Below are the minimum optical phonon frequency, Young's modulus, elastic constant C11 and elastic constant C13 of 10 crystals of space group R3m that contain tellurium, all computed with Stillinger-Weber using LAMMPS.

| crystal | min. optical phonon at Γ (cm⁻¹) | Young's modulus (GPa) | C11 (GPa) | C13 (GPa) |
|---|---|---|---|---|
| Zn4CdTe5 | 30.43 | 53.9 | 83.0 | 33.38 |
| Cd2TeSe | 62.63 | 62.3 | 81.6 | 28.70 |
| Zn5Te3S2 | 40.30 | 90.5 | 160.6 | 54.59 |
| CdHg4Te5 | 22.50 | 41.3 | 65.0 | 29.92 |
| Zn5Te4S | 36.86 | 71.1 | 115.5 | 45.30 |
| Hg4Te3Se | 26.50 | 41.0 | 66.8 | 31.89 |
| HgCdTe2 | 45.35 | 45.2 | 67.4 | 28.83 |
| Zn4CdTe2Se3 | 35.51 | 72.6 | 119.0 | 41.45 |
| Zn3HgTe3Se | 34.35 | 52.2 | 77.8 | 39.05 |
| Hg5Te4S | 22.13 | 41.8 | 69.2 | 33.43 |

Elastic constant C11 and Young's modulus mostly rise together: a higher elastic constant C11 usually means a higher Young's modulus. Not all crystals follow this. Zn4CdTe5 has a higher elastic constant C11 than Cd2TeSe (83.0 GPa against 81.6 GPa) but a lower Young's modulus (53.9 GPa against 62.3 GPa). Crystals that contain mercury (5 in the table) average 44.3 GPa in Young's modulus, the rest 70.1 GPa.